# Distance to the site's neighbours, change in volume per atom and density of states near the Fermi level of point defects in crystals that contain lead

Listed below are 15 point defects in crystals that contain lead together with their distance to the site's neighbours, change in volume per atom and density of states near the Fermi level. These quantities were computed at the r2SCAN level, and GPAW was used for all calculations.

```
crystal	crystal structure	defect	mean distance to neighbours (Å)	change in volume (%)	DOS within 0.4 eV of the Fermi level (states/eV per atom)
CaSnPb2	P4/mmm	25% Sr	3.4973	1.35	0.4
YPb3	Cu3Au type	25% Ca	3.4600	0.96	0.5
CaPbBi2	P4/mmm	25% Ag	3.4325	-3.12	0.4
Na2CdPb	F-43m	Bi-doped, cell of 32 atoms	3.3503	2.98	0.2
GeSnPb2	R3m	25% Sb	2.9794	3.54	0.2
PdPb2	I4/mcm	25% Pt	2.9754	0.15	0.4
NbPbO3	cubic perovskite	25% In	2.9053	-0.41	0.3
Mg2Pb	antifluorite	25% Al	2.8632	-1.83	0.2
TaPbSe2	P-6m2	25% W	2.5601	-1.09	0.2
Si5Ge6Pb	P3m1	20% Ga	2.4722	1.21	0.1
Si5Pb	P3m1	Ga-doped, cell of 24 atoms	2.3927	-2.72	0.1
GePb3C2	P3m1	25% B	2.3552	0.28	0.2
TiNbPb2O6	Pmm2	16.7% N	2.2938	7.17	0.0
TaPbS2	P6_3/mmc	25% O	2.2117	-8.61	0.3
ZrTaPb2O6	P4/mmm	16.7% N	2.0744	-0.41	0.0
```

Of all entries, CaSnPb2 with 25% Sr shows the largest distance to the site's neighbours (3.4973 Å) and ZrTaPb2O6 with 16.7% N the smallest (2.0744 Å). Crystals with a larger distance to the site's neighbours tend to have a higher density of states near the Fermi level as well. A deviation is observed for Si5Ge6Pb with 20% Ga compared with TaPbS2 with 25% O. Its distance to the site's neighbours is larger (2.4722 Å against 2.2117 Å), but its density of states near the Fermi level (0.1 states/eV per atom) is lower than that of TaPbS2 with 25% O (0.3 states/eV per atom). The trend is not followed by Bi-doped Na2CdPb and NbPbO3 with 25% In either. With 3.3503 Å, Bi-doped Na2CdPb has the larger distance to the site's neighbours of the two (compared with 2.9053 Å for NbPbO3 with 25% In), but its density of states near the Fermi level of 0.2 states/eV per atom is lower than that of NbPbO3 with 25% In, 0.3 states/eV per atom.